# Formation energy and effective electron mass for a set of crystals of space group Amm2

Below are the formation energy and effective electron mass for 7 crystals of space group Amm2, calculated with PW91 as implemented in SIESTA.

```
crystal,formation energy (eV/atom),electron mass (mₑ)
Cs2Sn2Br3Cl3,-1.6727,0.17
Mg3CdS4,-1.2560,0.24
Cs2Pb2Br3Cl3,-1.7465,0.25
La4Se3S2O2,-2.2187,0.39
Sr3ZrHfSnO9,-3.0357,0.47
Ca2Ti2SO5,-3.0353,0.88
Ti2Pb2SO5,-2.1889,1.06
```

Mg3CdS4 has the highest formation energy in the table at -1.2560 eV/atom, while Sr3ZrHfSnO9 has the lowest at -3.0357 eV/atom. Crystals with a higher formation energy tend to have a smaller effective electron mass, though the trend is not strict.

One pair that goes against the trend is Ti2Pb2SO5 and Sr3ZrHfSnO9. The formation energy is -2.1889 eV/atom for Ti2Pb2SO5 and -3.0357 eV/atom for Sr3ZrHfSnO9, while the effective electron mass is 1.06 mₑ and 0.47 mₑ, so the effective electron mass of Ti2Pb2SO5 is larger despite its higher formation energy. Despite a very similar formation energy, -2.2187 eV/atom and -2.1889 eV/atom, the effective electron mass of La4Se3S2O2 (0.39 mₑ) is clearly different from that of Ti2Pb2SO5 (1.06 mₑ).

These results do not show whether each crystal can be made in practice, and some of them exist only on paper.